Table of distance to the site's neighbours and change in volume per atom for point defects in crystals that contain tellurium

For 19 point defects in crystals that contain tellurium, we calculated the distance to the site's neighbours and change in volume per atom with PBEsol in Quantum ESPRESSO 7.5, and the results are gathered in the table below.

<table>
<tr><th>crystal</th><th>crystal structure</th><th>defect</th><th>mean distance to neighbours (Å)</th><th>change in volume (%)</th></tr>
<tr><td>Zn2Cd2TeSe3</td><td>P3m1</td><td>25% Al</td><td>2.5539</td><td>-1.111</td></tr>
<tr><td>HgZnTe2</td><td>R3m</td><td>25% In</td><td>2.8990</td><td>1.829</td></tr>
<tr><td>Mg2ZnCdTe4</td><td>P3m1</td><td>Al-doped, cell of 32 atoms</td><td>2.6805</td><td>-0.459</td></tr>
<tr><td>KAlTe2</td><td>I4/mcm</td><td>Ge-doped, −2% biaxial strain in the (001) plane, cell of 32 atoms</td><td>2.7450</td><td>0.341</td></tr>
<tr><td>RhTe2</td><td>Pa-3</td><td>P-doped, cell of 24 atoms</td><td>2.4918</td><td>-2.227</td></tr>
<tr><td>In2TeC</td><td>R3m</td><td>25% Zn</td><td>2.2015</td><td>-6.614</td></tr>
<tr><td>Rb2Te</td><td>antifluorite</td><td>Se-doped, cell of 24 atoms</td><td>3.5263</td><td>-2.093</td></tr>
<tr><td>MgHg4Te5</td><td>I-4m2</td><td>20% Sb</td><td>2.7727</td><td>-1.238</td></tr>
<tr><td>Cd2TeSe</td><td>R3m</td><td>25% N</td><td>2.1729</td><td>-7.846</td></tr>
<tr><td>ScTe</td><td>P6_3/mmc</td><td>6.25% Zr</td><td>2.9173</td><td>-0.004</td></tr>
<tr><td>Mg2Cd4TeSe5</td><td>P3m1</td><td>Zn-doped, cell of 48 atoms</td><td>2.5448</td><td>-0.642</td></tr>
<tr><td>In2CuAgTe4</td><td>I-4</td><td>Ge-doped, cell of 32 atoms</td><td>2.7720</td><td>-0.553</td></tr>
<tr><td>Ca4Te3Se</td><td>Pm-3m</td><td>Sr-doped, cell of 32 atoms</td><td>3.1718</td><td>1.027</td></tr>
<tr><td>AlCuTe2</td><td>P3m1</td><td>Ni-doped, cell of 36 atoms</td><td>2.4612</td><td>-0.764</td></tr>
<tr><td>NiTe2</td><td>CdI2 type</td><td>Pb-doped, cell of 27 atoms</td><td>2.9169</td><td>6.089</td></tr>
<tr><td>Cd4Te3Se</td><td>R3m</td><td>6.25% V</td><td>2.6592</td><td>-0.762</td></tr>
<tr><td>LaTeCl</td><td>P4/nmm</td><td>25% Ba</td><td>3.2520</td><td>3.493</td></tr>
<tr><td>PdTeSe</td><td>P3m1</td><td>25% P</td><td>2.4650</td><td>-2.601</td></tr>
<tr><td>Sn3Te2Se</td><td>P-3m1</td><td>Cl-doped, cell of 24 atoms</td><td>3.0541</td><td>1.097</td></tr>
</table>

The distance to the site's neighbours ranges from 2.1729 Å for Cd2TeSe with 25% N up to 3.5263 Å for Se-doped Rb2Te. There is a general tendency for the distance to the site's neighbours to be larger in crystals whose change in volume per atom is larger. An exception appears with Ge-doped KAlTe2 and Se-doped Rb2Te. The distance to the site's neighbours of Ge-doped KAlTe2 is smaller (2.7450 Å, against 3.5263 Å for Se-doped Rb2Te), even though Ge-doped KAlTe2 has the larger change in volume per atom (0.341 %, against -2.093 %). For the 5 crystals that contain cadmium, the mean distance to the site's neighbours comes to 2.5223 Å. The remaining crystals average 2.8319 Å.